# Crystals of space group P4mm: maximum zone-centre phonon frequency without LO shift, minimum optical phonon frequency and mean nearest-neighbour distance

Calculations with rVV10 in VASP provide the maximum zone-centre phonon frequency without LO shift, minimum optical phonon frequency and mean nearest-neighbour distance of 6 crystals of space group P4mm, which are given in the table below. The mean atomic mass follows from the formula and is therefore not a calculated result.

```
crystal,"max. phonon at Γ, no LO shift (cm⁻¹)",mean atomic mass (u),min. optical phonon at Γ (cm⁻¹),mean nearest-neighbour distance (Å)
Ca2TiSnO6,802.4,34.27,31,2.0337
CuSnO2,514.5,53.56,146,2.0564
ZnSnO2,503.4,54.02,144,2.0955
CdSnO2,456.9,65.78,111,2.2544
BaSnO2,308.1,72.01,125,2.3798
SnPbO2,412.1,89.48,96,2.2839
```

Of the crystals listed, CuSnO2 has the highest minimum optical phonon frequency, 146 cm⁻¹, and Ca2TiSnO6 the lowest, 31 cm⁻¹. The mean atomic mass does not follow the minimum optical phonon frequency in any evident way here.